Calculated formation energy, shear modulus and bulk modulus for crystals that contain cobalt

The table lists the formation energy, shear modulus and bulk modulus of 8 crystals that contain cobalt, calculated with PBEsol in the unnamed code.

```
crystal	formation energy (eV/atom)	shear modulus (GPa)	bulk modulus (GPa)
Li3CoNi5Ge3 (Imm2)	-0.37	40.11	154.2
CoPtSiGe (Pmn2_1)	-0.54	88.03	186.3
LiCoIrSi (R-3m)	-0.56	124.41	217.0
CoGe2 (rutile)	-0.13	53.45	123.1
CoGe2 (I4/mmm)	0.11	30.91	135.6
LiScCo4Se8 (F-43m)	-0.56	25.75	82.3
LiCoIrSi (F-43m)	-0.58	119.06	218.9
Li3In2CoO6 (C2/m)	-1.66	55.26	111.9
```

A higher bulk modulus mostly goes with a higher shear modulus in this table. Li3CoNi5Ge3 goes against this tendency. Its bulk modulus is higher than that of Li3In2CoO6 (154.2 GPa against 111.9 GPa), yet its shear modulus, 40.11 GPa, is lower than the 55.26 GPa of Li3In2CoO6. At the top of the range of bulk modulus is LiCoIrSi (F-43m) with 218.9 GPa. At the bottom is LiScCo4Se8 with 82.3 GPa.